### The surface energy and maximum atomic spin moment of films with (001) faces as calculated

This table holds calculated surface energy and maximum atomic spin moment for 6 films with (001) faces. I ran the calculations in GPAW at the LDA level.

| crystal | crystal structure | film | surface energy (J/m²) | max. spin moment of an atom (μB) |
|---|---|---|---|---|
| Co3Cu2(001) | Immm | 6.1 Å | 3.3 | 1.69 |
| Co4Cu(001) | Immm | 12.2 Å | 3.2 | 1.74 |
| MnSi(001) | P2_13 | 8.9 Å | 2.8 | 2.39 |
| NiWO4(001) | P2/c | 7.3 Å | 1.6 | 1.44 |
| MnSe(001) | rock salt | 5.1 Å | 0.4 | 3.64 |
| MnZnTe2(001) | Pnnm | 4.2 Å | 0.3 | 3.83 |

No crystal here has a surface energy above that of Co3Cu2(001) (3.3 J/m²) or below that of MnZnTe2(001) (0.3 J/m²). As a rule, the surface energy falls as the maximum atomic spin moment rises in this table, though not in every case. One deviation concerns Co4Cu(001) and NiWO4(001): with 1.74 μB against 1.44 μB, Co4Cu(001) has the larger maximum atomic spin moment, yet its surface energy, 3.2 J/m², is higher than the 1.6 J/m² of NiWO4(001). A mean surface energy of 1.2 J/m² is found for the 3 crystals that contain manganese, against 2.7 J/m² for the remaining ones.